## Data on crystals that contain magnesium: shear modulus, band gap and volume per atom

Below are the shear modulus, band gap and volume per atom of 13 crystals that contain magnesium. All values come from PBEsol calculations run in VASP.

\begin{tabular}{lrrrr}
\hline
crystal & structure & shear modulus (GPa) & band gap (eV) & volume per atom (Å³) \\
\hline
MgGeN2 & R3m & 69.97 & 0.202 & 12.0 \\
Mg3ZnSiGeO8 & P3m1 & 45.52 & 3.308 & 10.7 \\
Mg3CdO4 & Pm & 37.40 & 1.710 & 12.9 \\
MgCdF4 & Cmmm & 30.98 & 4.061 & 13.1 \\
Mg3AsP & P3m1 & 26.75 & 1.010 & 20.1 \\
Ca2MgP2O8 & R-3m & 25.86 & 4.865 & 10.9 \\
Rb2MgC2O6 & R-3m & 24.74 & 4.151 & 13.0 \\
LaMg2Ag & Heusler & 18.20 & 0.000 & 23.0 \\
Mg3Cd & Cu3Au type & 17.08 & 0.000 & 21.3 \\
Mg6P3BrCl2 & R32 & 16.94 & 1.007 & 23.0 \\
Mg3Zn3Te5Se & P31m & 15.76 & 1.022 & 29.5 \\
Mg4Te2SeS & Pmm2 & 13.62 & 1.713 & 28.5 \\
MgHgTeSe & Pmm2 & 13.31 & 0.417 & 30.6 \\
\hline
\end{tabular}

At 69.97 GPa, the shear modulus of MgGeN2 is the highest in the table. The lowest is that of MgHgTeSe, at 13.31 GPa. Across the table, the shear modulus tends to be lower in crystals whose volume per atom is larger. Mg3CdO4 departs from this pattern relative to Ca2MgP2O8. Its volume per atom is larger, 12.9 Å³ against 10.9 Å³, while its shear modulus is higher, 37.40 GPa against 25.86 GPa. Averaged over the 3 crystals that contain selenium, the shear modulus is 14.23 GPa. For the rest it is 31.34 GPa. Measured band gaps are usually larger than those calculated with PBEsol.